Calculated data: maximum shift of a host atom and defect formation energy of 14 barium interstitials. Method: MACE-MPA-0. Program: MACE.

```
crystal,crystal structure,defect,max. shift of a host atom (Å),defect formation energy (eV)
BaZr2PbO6,Amm2,"Ba interstitial, cell of 31 atoms",3.28,0.45
KBa4Sb3O,I4/mcm,"Ba interstitial, cell of 37 atoms",1.55,1.36
BaLi2Si,Pmmn,"Ba interstitial, cell of 33 atoms",1.62,1.44
Ba2Sr7,P-3m1,"Ba interstitial, cell of 37 atoms",1.66,1.58
BaSr3,Fm-3m,"Ba interstitial, cell of 33 atoms",1.67,1.72
Ba2IrO4,I4/mmm,"Ba interstitial, cell of 36 atoms",0.68,2.02
Ba2ZnN2,I4/mmm,"Ba interstitial, cell of 26 atoms",0.67,2.64
Ba3P4,Fdd2,"Ba interstitial, cell of 29 atoms",2.12,3.58
Ba2ZrSnO6,P4/mmm,"Ba interstitial, cell of 31 atoms",0.73,7.32
BaTiO3,P4mm,"Ba interstitial, cell of 31 atoms",1.19,8.07
BaSrNb2O6,Fm-3m,"Ba interstitial, cell of 31 atoms",1.57,8.31
Ba2HfTiO6,Amm2,"Ba interstitial, cell of 31 atoms",0.74,9.39
Ba2ZrTiO6,Fm-3m,"Ba interstitial, cell of 31 atoms",0.55,9.67
Ba2TiNbO6,P4/mmm,"Ba interstitial, cell of 31 atoms",0.49,11.07
```

Maximum shift of a host atom and defect formation energy tend to move in opposite directions. Where the maximum shift of a host atom is larger, the defect formation energy is mostly lower. An example that breaks the trend is the Ba interstitial in Ba3P4, whose maximum shift of a host atom of 2.12 Å is larger than the 1.55 Å of the Ba interstitial in KBa4Sb3O, but whose defect formation energy of 3.58 eV is higher than the 1.36 eV of the Ba interstitial in KBa4Sb3O. Compare the Ba interstitial in KBa4Sb3O with the Ba interstitial in BaSrNb2O6. Maximum shift of a host atom: 1.55 Å and 1.57 Å, nearly the same. Defect formation energy: 1.36 eV and 8.31 eV, clearly different.